**Table of mean nearest-neighbour distance and density of states near the Fermi level for crystals that contain tellurium**

We calculated the mean nearest-neighbour distance and density of states near the Fermi level of 20 crystals that contain tellurium. The method was rVV10. The program was the unnamed code. The results are collected in the table below.

| crystal | mean nearest-neighbour distance (Å) | DOS within 0.2 eV of the Fermi level (states/eV per atom) |
|---|---|---|
| Ga2Ge2Te5 (P-3m1) | 2.8843 | 0.440 |
| AlInTe2Se (R3m) | 2.8329 | 0.330 |
| CdSnTeSe2 (R3m) | 2.8823 | 0.465 |
| Hf3Te2Se4 (P3m1) | 2.7520 | 0.159 |
| TaSnTe4 (P2/m) | 2.8678 | 0.482 |
| ReMoTe4 (P-6m2) | 2.7527 | 0.581 |
| TaMoTeSe3 (P3m1) | 2.6371 | 0.493 |
| ReWTe2S2 (P3m1) | 2.5482 | 0.521 |
| Cr2Pb2Te5 (P-3m1) | 2.9465 | 0.297 |
| NbMoTe4 (Cm) | 2.7816 | 0.627 |
| NbTe2 (P6_3/mmc) | 2.8410 | 1.084 |
| NbTeS (P-6m2) | 2.6811 | 1.222 |
| Ni2Pb2Te5 (P-3m1) | 2.8437 | 0.593 |
| NbWTe4 (Cm) | 2.7793 | 0.556 |
| Ge2TeSe2S (P3m1) | 2.6567 | 0.449 |
| NbSbTe4 (P-6m2) | 2.9698 | 0.878 |
| B2TeC (R3m) | 1.8037 | 0.219 |
| NbSnTe4 (P3m1) | 2.9278 | 0.872 |
| Ga4Te3S3 (C2/m) | 2.5254 | 0.308 |
| GeSnTeSe2 (R3m) | 2.8255 | 0.385 |

Which crystal has the largest mean nearest-neighbour distance? The answer is NbSbTe4, with 2.9698 Å. The smallest mean nearest-neighbour distance is found for B2TeC, with 1.8037 Å. Does the mean nearest-neighbour distance depend on the density of states near the Fermi level here? The table gives no clear sign of it.